**Band gap and density for a set of crystals of two elements**

The table covers 20 crystals of two elements. Each row gives band gap and density as calculated with PBE0, using VASP.

```json
[
  {"crystal": "NaF (rock salt)", "band gap (eV)": 9.2, "density (g/cm³)": 2.8},
  {"crystal": "RbBr (zinc blende)", "band gap (eV)": 5.9, "density (g/cm³)": 2.4},
  {"crystal": "KI (zinc blende)", "band gap (eV)": 5.6, "density (g/cm³)": 2.2},
  {"crystal": "SrO (P6_3/mmc)", "band gap (eV)": 4.7, "density (g/cm³)": 4.2},
  {"crystal": "SiS2 (Ibam)", "band gap (eV)": 4.7, "density (g/cm³)": 2.1},
  {"crystal": "CsH (CsCl type)", "band gap (eV)": 4.3, "density (g/cm³)": 4.0},
  {"crystal": "Na2S (antifluorite)", "band gap (eV)": 4.2, "density (g/cm³)": 1.9},
  {"crystal": "K2S (antifluorite)", "band gap (eV)": 4.0, "density (g/cm³)": 1.8},
  {"crystal": "BaTe (zinc blende)", "band gap (eV)": 4.0, "density (g/cm³)": 3.7},
  {"crystal": "CsH (rock salt)", "band gap (eV)": 4.0, "density (g/cm³)": 3.4},
  {"crystal": "GaN (wurtzite)", "band gap (eV)": 3.9, "density (g/cm³)": 6.1},
  {"crystal": "NaI (CsCl type)", "band gap (eV)": 3.9, "density (g/cm³)": 3.8},
  {"crystal": "ZrS2 (CdI2 type)", "band gap (eV)": 2.4, "density (g/cm³)": 3.8},
  {"crystal": "BaTe (CsCl type)", "band gap (eV)": 2.1, "density (g/cm³)": 5.8},
  {"crystal": "SnO (rock salt)", "band gap (eV)": 1.8, "density (g/cm³)": 6.8},
  {"crystal": "PbS (WC type)", "band gap (eV)": 1.2, "density (g/cm³)": 7.4},
  {"crystal": "SnSe (zinc blende)", "band gap (eV)": 0.9, "density (g/cm³)": 4.3},
  {"crystal": "InAs (zinc blende)", "band gap (eV)": 0.9, "density (g/cm³)": 5.6},
  {"crystal": "CuAu (P4/mmm)", "band gap (eV)": 0.0, "density (g/cm³)": 14.6},
  {"crystal": "GaSb (I-4m2)", "band gap (eV)": 0.0, "density (g/cm³)": 6.9}
]
```

I see a tendency for the density to be lower in crystals whose band gap is larger. Against this tendency, NaF has a larger band gap than K2S (9.2 eV against 4.0 eV) and yet a higher density (2.8 g/cm³ against 1.8 g/cm³).